This table gathers calculated minimum direct gaps for 14 crystals that contain silver. The calculations were done in GPAW 26.7.0 with GLLB-SC. The crystal structures had been relaxed with HSE06 before these calculations. The mean atomic mass in the table is not a result of the calculations. It follows directly from the formula.

| crystal | structure | minimum direct gap (eV) | mean atomic mass (u) |
|---|---|---|---|
| AgInTe2 | I-42d | 0.660 | 119.47 |
| GaAgTe2 | I-42d | 0.816 | 108.20 |
| NaGa2AgTe4 | I-4 | 1.500 | 97.59 |
| AlAgTe2 | I-42d | 2.292 | 97.51 |
| Ag2SiSe3 | Cmc2_1 | 1.693 | 80.12 |
| Cs2AgBiCl6 | Fm-3m | 4.296 | 79.54 |
| AlAgSe2 | I-42d | 2.579 | 73.20 |
| ZnAg2SnS4 | I-42m | 1.305 | 66.01 |
| InAgO2 | R-3m | 2.049 | 63.67 |
| AgGaS2 | P3m1 | 2.102 | 60.43 |
| AgGaS2 | I-42d | 2.308 | 60.43 |
| ZnAg2SiS4 | I-4 | 3.222 | 54.68 |
| GaAgO2 | R-3m | 2.816 | 52.40 |
| AlAgS2 | P3m1 | 3.208 | 49.74 |

The minimum direct gap and the mean atomic mass mostly move in opposite directions here. Cs2AgBiCl6 and AgGaS2 (P3m1) go against this. Although Cs2AgBiCl6 has the larger minimum direct gap of the two, 4.296 eV against 2.102 eV, its mean atomic mass is higher, 79.54 u against 60.43 u. Cs2AgBiCl6 has the largest minimum direct gap here, 4.296 eV, while AgInTe2 has the smallest minimum direct gap, 0.660 eV.